This page collects calculated minimum direct gaps for 17 crystals that contain lead. The calculations were carried out in PySCF at the HSE06 level. The calculations were done on structures that had previously been relaxed with PBE. The mean atomic mass column is obtained from the formula alone, not from the calculations.

| crystal | structure | minimum direct gap (eV) | mean atomic mass (u) |
|---|---|---|---|
| SnPbTe2 | R-3m | 0.74 | 145 |
| Pb2SbBr | P3m1 | 0.83 | 154 |
| PbSe | rock salt | 0.73 | 143 |
| Pb2SeS | R-3m | 0.93 | 131 |
| SnPb2S3 | P-3m1 | 0.53 | 105 |
| BaPbPI | Pmm2 | 1.31 | 126 |
| Pb4TeSeS2 | R3m | 0.83 | 137 |
| Sn2Pb2SeS3 | R3m | 0.41 | 103 |
| Pb2SbI | P3m1 | 0.75 | 166 |
| Ag2GePbSe4 | I-4 | 1.55 | 101 |
| SnPbTeS | C2/m | 0.50 | 121 |
| Hg2PbSeS2 | P3m1 | 0.72 | 125 |
| PbF2 | fluorite | 5.74 | 82 |
| CsPbBr3 | cubic perovskite | 2.33 | 116 |
| PbTiO3 | cubic perovskite | 2.74 | 61 |
| Hg2Pb2Te3Se | Cm | 1.12 | 160 |
| SnPb2SeS2 | P3m1 | 0.57 | 113 |

When the mean atomic mass and the minimum direct gap are compared across the table, no consistent relation is found. Among the listed crystals, 7 contain sulfur. Their mean minimum direct gap is 0.64 eV, against 1.78 eV for the others. The minimum direct gap of PbF2, 5.74 eV, is the largest value in the table. At the other end, 0.41 eV is obtained for Sn2Pb2SeS3.